### The defect formation energy, maximum shift of a host atom and outward shift of the neighbours of point defects in crystals that contain niobium

The table below lists the defect formation energy, maximum shift of a host atom and outward shift of the neighbours of 9 point defects in crystals that contain niobium, all calculated with PET-OMat-S in UPET.

```
crystal	crystal structure	defect	defect formation energy (eV)	max. shift of a host atom (Å)	mean outward shift of neighbours (Å)
Li2NbSbO6	R-3	Nb-on-Sb antisite, cell of 40 atoms	-3.941	0.0	0.0
Hf2TaNbN4	P3m1	Ta-on-Nb antisite, cell of 32 atoms	-0.095	0.0	0.0
Nb3Sb	Pm-3n	Sb-on-Nb antisite, cell of 32 atoms	0.956	0.1	0.0
ZrNbFe4	F-43m	Nb-on-Fe antisite, cell of 24 atoms	1.040	0.1	0.1
NbAlCo2	Heusler	Co-on-Nb antisite, cell of 32 atoms	1.250	0.0	0.0
ScNbInC	P-6m2	C vacancy, cell of 31 atoms	2.588	0.1	0.1
NbSi3C4	P3m1	C vacancy (site 1 of 4), cell of 31 atoms	2.759	0.1	0.1
TaNb2N3	P-62m	Ta vacancy, cell of 35 atoms	2.873	0.1	0.1
TaNb3C4	P-6m2	Ta vacancy, cell of 31 atoms	4.174	0.1	0.1
```

- Where the defect formation energy is higher, the outward shift of the neighbours is mostly larger too.
- Compared with the Nb-on-Fe antisite in ZrNbFe4, the Co-on-Nb antisite in NbAlCo2 has the higher defect formation energy (1.250 eV against 1.040 eV). Even so, its outward shift of the neighbours is smaller: 0.0 Å against 0.1 Å.
- Averaged over the 3 crystals that contain carbon, the defect formation energy is 3.174 eV. For the remaining crystals the mean is 0.347 eV.
- With 4.174 eV, the Ta vacancy in TaNb3C4 shows the highest defect formation energy of the set, whereas the Nb-on-Sb antisite in Li2NbSbO6, at -3.941 eV, shows the lowest defect formation energy.

Energies of the defects are given for atoms exchanged with the pure elements, and the defects themselves are neutral.